# Computed gap between filled and empty levels and maximum shift of a host atom for point defects in crystals that contain oxygen

For 8 point defects in crystals that contain oxygen, the gap between filled and empty levels and maximum shift of a host atom were calculated in VASP 6.6.1 with r2SCAN, and the table collects the results.

```json
[
  {"crystal": "TiZn2O4", "crystal structure": "P4_322", "defect": "Ti vacancy, cell of 27 atoms", "gap between filled and empty levels (eV)": 0.000, "max. shift of a host atom (Å)": 0.407},
  {"crystal": "MgCr2O4", "crystal structure": "I4_1/amd", "defect": "Cr vacancy, cell of 27 atoms", "gap between filled and empty levels (eV)": 0.208, "max. shift of a host atom (Å)": 0.252},
  {"crystal": "TaAgO3", "crystal structure": "R-3c", "defect": "Ag vacancy, cell of 39 atoms", "gap between filled and empty levels (eV)": 0.000, "max. shift of a host atom (Å)": 0.047},
  {"crystal": "Al2SiO5", "crystal structure": "Pnnm", "defect": "O vacancy (site 2 of 4), cell of 31 atoms", "gap between filled and empty levels (eV)": 4.428, "max. shift of a host atom (Å)": 0.311},
  {"crystal": "Ag5HgSbO6", "crystal structure": "P-31c", "defect": "Sb-on-Ag antisite (3-fold site), cell of 26 atoms", "gap between filled and empty levels (eV)": 0.085, "max. shift of a host atom (Å)": 0.599},
  {"crystal": "IrO2", "crystal structure": "–", "defect": "Ir vacancy, sheet, cell of 35 atoms", "gap between filled and empty levels (eV)": 0.000, "max. shift of a host atom (Å)": 0.369},
  {"crystal": "La2TaNbO8", "crystal structure": "P2", "defect": "O vacancy (site 4 of 4), cell of 23 atoms", "gap between filled and empty levels (eV)": 1.014, "max. shift of a host atom (Å)": 0.301},
  {"crystal": "GaInO3", "crystal structure": "R3c", "defect": "In-on-Ga antisite, cell of 40 atoms", "gap between filled and empty levels (eV)": 2.435, "max. shift of a host atom (Å)": 0.147}
]
```

The gap between filled and empty levels and the maximum shift of a host atom did not appear to be related in any clear way here.